# Crystals of three elements: transverse speed of sound, Poisson's ratio and mean nearest-neighbour distance

This table covers 13 crystals of three elements. Listed are transverse speed of sound, Poisson's ratio and mean nearest-neighbour distance, calculated at the PBE level with GPAW.

| crystal | structure | transverse speed of sound (km/s) | Poisson's ratio | mean nearest-neighbour distance (Å) |
|---|---|---|---|---|
| Si3SnC4 | P-43m | 5.8 | 0.19 | 1.953 |
| HfTa2C3 | P-3m1 | 4.0 | 0.21 | 2.257 |
| BaSnO3 | cubic perovskite | 3.6 | 0.23 | 2.261 |
| Li6NiCl8 | Fm-3m | 2.7 | 0.25 | 2.501 |
| CaSnTe2 | P4/mmm | 2.1 | 0.26 | 3.199 |
| HfNiSi | half-Heusler | 3.1 | 0.26 | 2.509 |
| CoRu2W | P4/mmm | 3.4 | 0.27 | 2.668 |
| RbVF3 | cubic perovskite | 2.9 | 0.28 | 2.289 |
| Sc3PbSe4 | Pm-3m | 2.4 | 0.29 | 2.842 |
| Mg2TeSe | P-6m2 | 2.3 | 0.31 | 2.853 |
| RbPbI3 | cubic perovskite | 1.2 | 0.32 | 3.457 |
| AlGaAu | half-Heusler | 1.8 | 0.37 | 2.648 |
| CaY2Se4 | spinel | 1.7 | 0.39 | 2.841 |

RbPbI3 has the largest mean nearest-neighbour distance, 3.457 Å, and Si3SnC4 the smallest, 1.953 Å. In most pairs of crystals, the one with the larger mean nearest-neighbour distance has the lower transverse speed of sound. CoRu2W and Li6NiCl8 do not fit this pattern. Mean nearest-neighbour distance is larger for CoRu2W (2.668 Å against 2.501 Å), while its transverse speed of sound is higher (3.4 km/s against 2.7 km/s).